For 8 crystals that contain oxygen, the band gaps were determined by calculation. The method was LDA and the code was PySCF. The geometries used here were obtained from earlier relaxations with HSE06. Unlike the other columns, the mean atomic mass is determined by the formula and not by calculation.

```
crystal           structure  band gap (eV)  mean atomic mass (u)
SrTiO3     cubic perovskite           1.73                 36.70
SrCaTi2O6            P4/mmm           1.75                 31.94
SrSc2ZrO6            P4/mmm           1.32                 36.48
CaNbNO2                P4mm           1.77                 35.80
CaTiO3     cubic perovskite           1.77                 27.19
SrSc2HfO6            P4/mmm           1.72                 45.20
BaNbNO2                P4mm           1.31                 55.25
SrNbNO2                P4mm           1.50                 45.31
```

On the whole, the data show an inverse tendency, with a lower mean atomic mass mostly found alongside a larger band gap. Comparing SrSc2HfO6 with SrSc2ZrO6 illustrates a departure from the trend. With a band gap of 1.72 eV against 1.32 eV, SrSc2HfO6 might be expected to follow the pattern, yet its mean atomic mass of 45.20 u is higher than the 36.48 u found for SrSc2ZrO6. The mean band gap is 1.76 eV for the 3 crystals that contain calcium and 1.52 eV for all others.